# Shear modulus and elastic constant C44 in crystals that contain selenium

This table holds shear modulus and elastic constant C44 of 18 crystals that contain selenium. Each value is a PET-OMat-S result from UPET.

\begin{tabular}{lrrr}
\hline
crystal & structure & shear modulus (GPa) & C44 (GPa) \\
\hline
BeSe & zinc blende & 53.21 & 66 \\
Zn4BeSe5 & I-4m2 & 30.28 & 40 \\
NbCu3Se3S & R3m & 22.88 & 27 \\
Zn2Be2Te2SeS & P3m1 & 27.56 & 26 \\
ZnCd3Se4 & P-43m & 17.86 & 25 \\
Ba2NbAlSe6 & P4/mmm & 27.69 & 24 \\
NiSe & NiAs type & 27.38 & 23 \\
Mg2GaAgSe4 & I-42m & 15.53 & 22 \\
MgBe3Se2S2 & R3m & 34.87 & 22 \\
Cd5TeSe2S2 & I-4m2 & 15.81 & 22 \\
ZnIn3Se3S & Pm-3m & 21.70 & 22 \\
Zn3Cd2SeS4 & R3m & 22.62 & 18 \\
Cr2NiSe4 & spinel & 18.00 & 15 \\
Cd6TeSe5 & P3m1 & 14.93 & 13 \\
Cd8TeSe4S3 & R3m & 14.82 & 13 \\
Mg6TeSe4S & P3m1 & 15.23 & 13 \\
RbLiSe & P4/nmm & 13.37 & 12 \\
CoCuSe2 & P3m1 & 10.01 & 8 \\
\hline
\end{tabular}

The shear modulus ranges from 10.01 GPa for CoCuSe2 to 53.21 GPa for BeSe. The table shows a tendency: a higher shear modulus goes mostly with a higher elastic constant C44. The tendency does not always hold. For MgBe3Se2S2, the shear modulus is higher than for NbCu3Se3S (34.87 GPa against 22.88 GPa), and still its elastic constant C44 is lower (22 GPa against 27 GPa). Mean shear modulus: 36.48 GPa for the 4 crystals that contain beryllium, 18.42 GPa for the others.